I ran PBEsol calculations in VASP for 8 crystals of space group Pmn2_1 and collected their bulk modulus and formation energy in the table below.

```
crystal  bulk modulus (GPa)  formation energy (eV/atom)
In2SbAs                48.1                     -0.1208
LiAgH2                 49.8                     -0.1642
AlCuTe2                54.7                     -0.2342
Cd2SeS                 56.9                     -0.5847
GaInAsP                68.0                     -0.2624
Al2AsP                 79.3                     -0.4997
Ga2PN                 115.9                     -0.2985
FeNiGe2               177.1                     -0.2684
```

The formation energy ranges from -0.5847 eV/atom for Cd2SeS to -0.1208 eV/atom for In2SbAs. Sorting by formation energy roughly reverses the order by bulk modulus, since higher formation energies tend to come with lower bulk moduli. One pair that does not fit is FeNiGe2 (formation energy -0.2684 eV/atom, bulk modulus 177.1 GPa) and Cd2SeS (formation energy -0.5847 eV/atom, bulk modulus 56.9 GPa). The formation energy of FeNiGe2 is higher, and still its bulk modulus is higher.